For 18 crystals of space group P4/nmm, the formation energy and net spin moment per atom given here were computed at the PBEsol level using GPAW. The mean atomic mass requires no calculation beyond the chemical formula of each crystal.

```
crystal,mean atomic mass (u),formation energy (eV/atom),net moment per atom (μB)
FeRu,78.46,0.11,1.06
MnInNiCu,73.00,0.01,0.96
MnAlPb,96.37,0.13,0.73
MnAlSn,66.88,-0.09,0.62
MnAlGe,51.52,-0.23,0.58
VCuTeO,64.52,-0.78,0.52
CaCeSbO,79.49,-1.77,0.25
NiCu,61.12,0.02,0.17
Li2CeP2,43.19,-0.85,0.17
CeAgSb2,122.88,-0.67,0.13
CeCuSb2,111.80,-0.67,0.10
Ti2Cu3,57.27,-0.13,0.06
SrMnP2,51.13,-0.71,0.00
NaMnAs,50.95,-0.35,0.00
SrMnPb2,139.24,-0.03,0.00
MnCdSb2,102.72,0.20,0.00
SrMnBi2,140.13,-0.32,0.00
CaMnBi2,128.24,-0.27,0.00
```

In the sequence MnAlGe 0.58 μB, MnAlSn 0.62 μB, MnAlPb 0.73 μB, where a single element descends its group, each step increases the net spin moment per atom. The net spin moments per atom and mean atomic masses listed here do not follow each other in any evident way. For the 3 entries that contain aluminium, the net spin moment per atom averages 0.64 μB. The corresponding mean for the other entries is 0.23 μB.